## Surface energy, mean nearest-neighbour distance and band gap of films that contain indium

The table below lists surface energy, mean nearest-neighbour distance and band gap for 13 films that contain indium, calculated with r2SCAN in the unnamed plane-wave code.

| crystal | crystal structure | film | surface energy (J/m²) | mean nearest-neighbour distance (Å) | band gap (eV) |
|---|---|---|---|---|---|
| In2Ge2O7(110) | C2/m | 10.5 Å | 0.97 | 1.820 | 2.4 |
| LaInCu2O4(010) | C2/m | 3.6 Å | 0.68 | 1.884 | 2.0 |
| Al2InN3(11-20) | P3m1 | 8.1 Å | 1.75 | 1.885 | 1.4 |
| Al2GaIn3N6(010) | Cm | 10.0 Å | 1.62 | 1.923 | 1.1 |
| In2AsN(11-20) | P3m1 | 7.7 Å | 0.28 | 2.236 | 0.5 |
| In3P2N(11-20) | P3m1 | 7.9 Å | 0.55 | 2.318 | 0.9 |
| AlInP2(110) | Pmc2_1 | 10.4 Å | 0.75 | 2.377 | 1.9 |
| La2InNi2(100) | P4/mbm | 11.3 Å | 1.12 | 2.684 | 0.0 |
| GaIn4Bi3As2(100) | I-4m2 | 9.2 Å | 0.35 | 2.726 | 0.2 |
| InAuSn(001) | C2/m | 11.6 Å | 0.42 | 2.809 | 0.0 |
| AlInBi2(010) | Amm2 | 12.1 Å | 0.31 | 2.926 | 0.0 |
| Hf2In5(100) | P4/mbm | 10.2 Å | 1.24 | 2.966 | 0.0 |
| InSnBi(100) | I4mm | 7.2 Å | 0.21 | 3.095 | 0.0 |

Mean band gap is 0.1 eV for the 3 crystals that contain bismuth and 1.0 eV for the rest. The table shows a tendency for mean nearest-neighbour distance to be smaller where band gap is larger. Compare AlInP2(110) and Al2GaIn3N6(010): AlInP2(110) has the larger band gap (1.9 eV, 1.1 eV), yet its mean nearest-neighbour distance of 2.377 Å is larger than that of Al2GaIn3N6(010), 1.923 Å.